Calculations with PBE in VASP 6.6.1 provide the electronic permittivity, minimum direct gap, formation energy and birefringence of the 9 crystals of space group I-42m compiled below.

```
crystal    electronic relative permittivity  minimum direct gap (eV)  formation energy (eV/atom)  birefringence, extraordinary less ordinary index
LaLuAl2O6                              4.50                      3.9                      -3.283                                            0.0727
Na3NbO8                                2.78                      2.8                      -1.368                                            0.0320
BaSrZr2O6                              4.75                      3.5                      -3.294                                            0.0243
KLi2PS4                                4.04                      2.5                      -0.982                                            0.0077
KNa2PS4                                3.54                      2.6                      -0.930                                            0.0003
ZrHf3O8                                5.14                      4.5                      -3.491                                           -0.1292
Hf3TiO8                                5.36                      3.5                      -3.398                                           -0.1469
Zr3HfO8                                5.37                      4.2                      -3.445                                           -0.1477
Zr2HfTiO8                              5.59                      3.5                      -3.353                                           -0.1660
```

Among the entries, the highest formation energy belongs to KNa2PS4, at -0.930 eV/atom, and the lowest to ZrHf3O8, at -3.491 eV/atom. For the majority of entries, a higher formation energy is accompanied by a smaller minimum direct gap. The tendency does not hold for LaLuAl2O6 relative to Hf3TiO8: with -3.283 eV/atom against -3.398 eV/atom, LaLuAl2O6 has the higher formation energy, but its minimum direct gap of 3.9 eV is larger than that of Hf3TiO8, 3.5 eV. The mean formation energy is -3.422 eV/atom among the 4 crystals that contain hafnium and -1.971 eV/atom among the remainder.